## On the maximum zone-centre phonon frequency without LO shift and volume per atom of crystals that contain oxygen

The table below lists the maximum zone-centre phonon frequency without LO shift and volume per atom of 8 crystals that contain oxygen, as calculated with PBE+U+D3(BJ)-ATM in the unnamed plane-wave code.

```
crystal	structure	max. phonon at Γ, no LO shift (cm⁻¹)	volume per atom (Å³)
ZrGeO4	P4/nbm	768.22	10.4
ScAlCu2O4	P-3m1	743.09	11.5
V2O5	Pmmn	1030.47	13.1
BaSc2HfO6	R32	715.80	13.2
BaSc2TiO6	R32	742.54	13.2
BaSc2ZrO6	R32	716.25	13.2
ScInCu2O4	P-3m1	706.75	13.4
BaSc2SnO6	R32	722.29	13.5
```

Of the crystals in the table, BaSc2SnO6 had the largest volume per atom, at 13.5 Å³, and ZrGeO4 the smallest, at 10.4 Å³. The table showed a tendency for the volume per atom to be smaller in crystals where the maximum zone-centre phonon frequency without LO shift was higher.

One exception was BaSc2SnO6, whose maximum zone-centre phonon frequency without LO shift of 722.29 cm⁻¹ was higher than the 715.80 cm⁻¹ of BaSc2HfO6, while its volume per atom, 13.5 Å³, was larger than that of BaSc2HfO6, 13.2 Å³. Splitting the table gave a mean volume per atom of 13.3 Å³ for the 4 crystals that contain barium and of 12.1 Å³ for the others.